The lattice parameter a and density shown here for 9 crystals with the bcc structure come from SevenNet-l3i5 calculations run in SevenNet.

```
crystal  a (Å)  density (g/cm³)
Ir        3.08           21.938
Pt        3.17           20.320
W         3.19           18.826
Th        4.01           11.934
Bi        3.98           10.972
Ni        2.79            8.972
In        3.82            6.850
La        4.22            6.153
Ca        4.38            1.587
```

Where the density is higher, the lattice parameter a tends to be smaller. Not every pair follows this. For W, the density is higher than for Ni (18.826 g/cm³ against 8.972 g/cm³), but the lattice parameter a is larger (3.19 Å against 2.79 Å). Similarly, the density of Th (11.934 g/cm³) is higher than that of In (6.850 g/cm³), and yet the lattice parameter a of Th, 4.01 Å, is larger than the 3.82 Å of In.